**Table of maximum shift of a host atom, maximum gap near the Fermi level, outward shift of the neighbours and defect formation energy for carbon vacancies**

Using PBE as implemented in VASP 6.6.1, the maximum shift of a host atom, maximum gap near the Fermi level, outward shift of the neighbours and defect formation energy were computed for 7 carbon vacancies. The table summarizes these values.

| crystal | crystal structure | defect | max. shift of a host atom (Å) | max. gap near the Fermi level (eV) | mean outward shift of neighbours (Å) | defect formation energy (eV) |
|---|---|---|---|---|---|---|
| Si6GeC5 | P31m | C vacancy (site 1 of 2), cell of 35 atoms | 0.38 | 0.377 | -0.056 | 3.8 |
| SiC | P6_3mc | C vacancy (site 1 of 2), −1.5% biaxial strain in the (0001) plane, cell of 31 atoms | 0.02 | 0.723 | 0.011 | 3.6 |
| SiC2 | P3m1 | C vacancy (site 1 of 4), −1.2% biaxial strain in the (0001) plane, cell of 23 atoms | 0.33 | 0.345 | 0.214 | 1.8 |
| VSbC2 | R3m | C vacancy (4-fold site), cell of 27 atoms | 0.61 | 0.253 | -0.352 | -0.5 |
| BC2N | Pmm2 | C vacancy (next to 2 B and 2 C), cell of 31 atoms | 0.12 | 0.540 | 0.029 | 5.4 |
| Si4SnC5 | I-4m2 | C vacancy (site 1 of 3), cell of 49 atoms | 0.09 | 1.063 | 0.002 | 4.5 |
| HfSiC2 | R3m | C vacancy (next to 3 Hf and 1 Si), cell of 27 atoms | 0.22 | 0.411 | -0.016 | 1.2 |

The defect formation energy ranges from -0.5 eV for the C vacancy in VSbC2 to 5.4 eV for the C vacancy in BC2N. As a rule, though not without exceptions, the crystals whose defect formation energy is higher are also those whose maximum gap near the Fermi level is larger. The comparison of the C vacancy in Si6GeC5 with the C vacancy in SiC runs against this pattern. Although the C vacancy in Si6GeC5 has a higher defect formation energy (3.8 eV versus 3.6 eV), its maximum gap near the Fermi level of 0.377 eV is smaller than that of the C vacancy in SiC (0.723 eV).